Calculations with PBEsol in the unnamed code have given us the density of states near the Fermi level, maximum shift of a host atom and defect formation energy of 11 point defects in crystals that contain tin, which are set out in the table below.

```
crystal,crystal structure,defect,DOS within 0.4 eV of the Fermi level (states/eV per atom),max. shift of a host atom (Å),defect formation energy (eV)
CoSn2,I4/mcm,"Co vacancy, cell of 23 atoms",0.560,0.044,0.23
CoCuSn2,P-3m1,"Co vacancy, cell of 35 atoms",0.616,0.047,0.36
Cu2Ag10Sn3Sb,Pm,"Ag vacancy (site 6 of 10), cell of 31 atoms",0.283,0.117,0.44
CoAu5Sn6,P-3m1,"Co interstitial, cell of 37 atoms",0.473,0.142,0.07
Ge3Sn,Fmm2,"Sn-on-Ge antisite (next to 2 Ge and 2 Sn), cell of 32 atoms",0.113,0.158,0.36
Pt2Sn3,P6_3/mmc,"Sn vacancy (6-fold site), cell of 29 atoms",0.377,0.206,1.28
Re3SnTe4S4,R3m,"Sn-on-Te antisite (next to 2 Re and 1 Sn), cell of 24 atoms",0.414,0.253,0.82
GeSn2Te4,C2/m,"Ge vacancy, cell of 34 atoms",0.417,0.274,0.42
InSnPBr,R3m,"Sn-on-P antisite, cell of 28 atoms",0.372,0.305,0.56
Si2Ge3Sn,P3m1,"Si vacancy (site 2 of 2), cell of 23 atoms",0.239,0.476,2.13
Si4GeSn2C5,Cm,"C vacancy (site 4 of 5), cell of 35 atoms",0.043,0.930,0.79
```

Of all the entries, the C vacancy in Si4GeSn2C5 shows the largest maximum shift of a host atom, namely 0.930 Å, and the Co vacancy in CoSn2 the smallest, namely 0.044 Å. As the maximum shift of a host atom becomes larger, the defect formation energy generally becomes higher as well, though a few crystals may depart from this pattern. Against this trend, the Sn-on-P antisite in InSnPBr combines a larger maximum shift of a host atom than the Sn vacancy in Pt2Sn3 (0.305 Å versus 0.206 Å) with a defect formation energy that is lower (0.56 eV versus 1.28 eV). With a maximum shift of a host atom of 0.142 Å against 0.047 Å for the Co vacancy in CoCuSn2, the Co interstitial in CoAu5Sn6 too has the larger maximum shift of a host atom of its pair, and yet its defect formation energy, at 0.07 eV, is lower than the 0.36 eV found for the Co vacancy in CoCuSn2. On average, the maximum shift of a host atom is 0.460 Å among the 4 crystals that contain germanium, compared with 0.159 Å among the rest of the table.